The table below lists the formation energy, Fermi velocity and mean nearest-neighbour distance of 9 crystals of space group I4/mmm, as they were calculated with r2SCAN in the unnamed plane-wave code. The mean atomic mass was not a result of the calculations. It followed directly from the formula.

| crystal | formation energy (eV/atom) | mean Fermi velocity (×10⁵ m/s) | mean atomic mass (u) | mean nearest-neighbour distance (Å) |
|---|---|---|---|---|
| AlAu2 | -0.310 | 12.3 | 140.3 | 2.73 |
| Cu2Sn | 0.135 | 11.5 | 81.9 | 2.61 |
| Cu2Pt | -0.134 | 8.4 | 107.4 | 2.52 |
| WMo2 | -0.005 | 7.5 | 125.2 | 2.73 |
| VW2 | -0.098 | 6.9 | 139.5 | 2.68 |
| CaCu2 | 0.039 | 5.8 | 55.7 | 2.62 |
| LaO2 | -2.597 | 5.4 | 57.0 | 2.14 |
| TaAl2Ni | -0.061 | 3.7 | 73.4 | 2.66 |
| Pt2Mo | -0.233 | 2.4 | 162.0 | 2.74 |

Of all the crystals listed, Pt2Mo had the largest mean nearest-neighbour distance and LaO2 the smallest. In most cases, a crystal with a higher mean atomic mass than another also had a larger mean nearest-neighbour distance. This did not hold for Cu2Pt and CaCu2. The mean atomic mass of Cu2Pt was higher (107.4 u against 55.7 u), while its mean nearest-neighbour distance was smaller (2.52 Å against 2.62 Å).